**Computed density and volume per atom for a set of crystals with the rutile structure that contain carbon**

Listed in the table are the density and volume per atom of 6 crystals with the rutile structure that contain carbon, computed with PBE using the VASP code.

```
crystal	density (g/cm³)	volume per atom (Å³)
SiC2	2.8	10.15
Si2C	3.1	12.17
Sr2C	3.4	30.31
SnC2	5.1	15.59
Ni2C	7.4	9.71
Hf2C	12.4	16.43
```

In this table the density and the volume per atom show no clear relation to each other. To obtain a density, we divide the mean atomic mass by the volume per atom. For a mass in u and a volume in Å³, a factor of 1.6605 converts the result to g/cm³. The density is highest for Hf2C (12.4 g/cm³) and lowest for SiC2 (2.8 g/cm³).